The table that follows reports the distance to the site's neighbours and change in volume per atom of 8 rhodium-doped crystals, each calculated with r2SCAN in the unnamed code.

| crystal | crystal structure | defect | mean distance to neighbours (Å) | change in volume (%) |
|---|---|---|---|---|
| Nb | bcc | Rh-doped, cell of 32 atoms | 2.822 | -1.1 |
| CaF2 | fluorite | Rh-doped, cell of 24 atoms | 2.330 | -0.9 |
| HfO2 | P2_1/c | Rh-doped, cell of 24 atoms | 2.154 | -0.5 |
| Mo | bcc | Rh-doped, cell of 32 atoms | 2.765 | -0.4 |
| HfN | rock salt | Rh-doped, cell of 32 atoms | 2.345 | 0.2 |
| Cu2O | Pn-3m | Rh-doped, cell of 24 atoms | 2.044 | 0.5 |
| CoSi2 | fluorite | Rh-doped, cell of 24 atoms | 2.332 | 1.1 |
| Ni | fcc | Rh-doped, cell of 27 atoms | 2.495 | 1.5 |

The values of the distance to the site's neighbours span from 2.044 Å, found for Rh-doped Cu2O, to 2.822 Å, found for Rh-doped Nb. The data give no clear sign that the distance to the site's neighbours depends on the change in volume per atom in this set.